## Density of states near the Fermi level, Fermi velocity and maximum zone-centre phonon frequency without LO shift across crystals that contain scandium

This entry collects density of states near the Fermi level, Fermi velocity and maximum zone-centre phonon frequency without LO shift of 12 crystals that contain scandium. We calculated everything with PBE, using GPAW 26.7.0. The mean atomic mass is not a calculated result. It follows directly from the formula.

| crystal | structure | DOS within 0.2 eV of the Fermi level (states/eV per atom) | mean atomic mass (u) | mean Fermi velocity (×10⁵ m/s) | max. phonon at Γ, no LO shift (cm⁻¹) |
|---|---|---|---|---|---|
| ScInSn | half-Heusler | 1.05 | 93 | 3.965 | 155 |
| ScPd3 | Cu3Au type | 0.64 | 91 | 3.729 | 200 |
| ScAg2 | I4/mmm | 0.42 | 87 | 4.974 | 204 |
| ScPt3 | Cu3Au type | 0.71 | 158 | 3.770 | 219 |
| Sc2GaPt | Heusler | 0.59 | 89 | 4.748 | 219 |
| NaScPd2 | P4/mmm | 0.36 | 70 | 5.527 | 229 |
| Sc2PdPt | Heusler | 0.68 | 98 | 5.652 | 240 |
| MgSc2Tl | Heusler | 1.02 | 80 | 2.027 | 240 |
| NaScSn | half-Heusler | 0.24 | 62 | 4.138 | 246 |
| LiScSn | half-Heusler | 0.20 | 57 | 3.759 | 440 |
| Sc2C | CdI2 type | 0.90 | 34 | 2.088 | 458 |
| ScHF | half-Heusler | 0.61 | 22 | 2.875 | 970 |

ScHF comes out with the highest maximum zone-centre phonon frequency without LO shift, 970 cm⁻¹. The lowest maximum zone-centre phonon frequency without LO shift belongs to ScInSn, at 155 cm⁻¹. Maximum zone-centre phonon frequency without LO shift and mean atomic mass tend to move in opposite directions here: where the maximum zone-centre phonon frequency without LO shift is higher, the mean atomic mass is mostly lower. Not every pair follows it. For Sc2PdPt the maximum zone-centre phonon frequency without LO shift is 240 cm⁻¹ and for ScAg2 it is 204 cm⁻¹, but the mean atomic mass of Sc2PdPt (98 u) is higher than that of ScAg2 (87 u).